Computed mean nearest-neighbour distance and work function for films that contain copper

For 12 films that contain copper, the table gives the mean nearest-neighbour distance and work function as calculated with PBEsol in the unnamed plane-wave code.

```
crystal          crystal structure                     film  mean nearest-neighbour distance (Å)  work function (eV)
TlCu2Se2(100)               I4/mmm                    7.6 Å                                 2.52                 5.0
TlCu2Te2(100)               I4/mmm                    5.9 Å                                 2.67                 4.8
AlNi3Cu5(100)                    –   8 Å, Ni at the surface                                 2.39                 4.7
In2CuAu3(110)                 P4mm                    7.5 Å                                 2.76                 4.6
YNiCuSi2(100)                    –   8 Å, Ni at the surface                                 2.41                 4.3
Al2InCu3(100)                    –  11 Å, In at the surface                                 2.54                 4.2
AlCu2Sn2(0001)                   –  13 Å, Al at the surface                                 2.59                 4.2
Al3Cu2(010)                   C2/m                   17.5 Å                                 2.52                 4.1
ThCu2Si2(100)               I4/mmm                    4.1 Å                                 2.48                 4.1
InCuAuSn(10-10)                  –   7 Å, In at the surface                                 2.62                 4.0
Th2Cu(101)                  I4/mcm                    4.4 Å                                 2.78                 3.3
BaCu2As2(100)               I4/mmm                    4.2 Å                                 2.53                 3.2
```

The mean nearest-neighbour distance ranges from 2.39 Å for AlNi3Cu5(100) to 2.78 Å for Th2Cu(101). The work function and the mean nearest-neighbour distance show no clear relation in this table.